Results for crystals that contain cadmium: formation energy and band gap

Calculations with PBE in VASP give the formation energy and band gap of 6 crystals that contain cadmium. The table collects the results. Unlike the other columns, the mean atomic mass requires no calculation. The formula determines it.

```
crystal        structure  mean atomic mass (u)  formation energy (eV/atom)  band gap (eV)
CdAu3         Cu3Au type                175.83                       -0.13            0.0
CdHg5S6               Pm                108.98                       -0.21            0.0
Cd4BiAsCl2          P3m1                100.56                       -0.31            0.0
Zn3CdHgPbSe6          Cm                 99.18                       -0.51            1.0
Zn2CdSeS2           Imm2                 64.38                       -0.70            1.1
MgCdO2            P4/mmm                 42.18                       -1.73            0.3
```

An inverse trend is visible. Crystals with a larger band gap mostly show a lower formation energy. Zn3CdHgPbSe6 is an exception. Its band gap is larger than that of MgCdO2 (1.0 eV against 0.3 eV). Yet its formation energy, -0.51 eV/atom, is higher than that of MgCdO2, -1.73 eV/atom. Band gaps from PBE are, as a rule, smaller than those measured.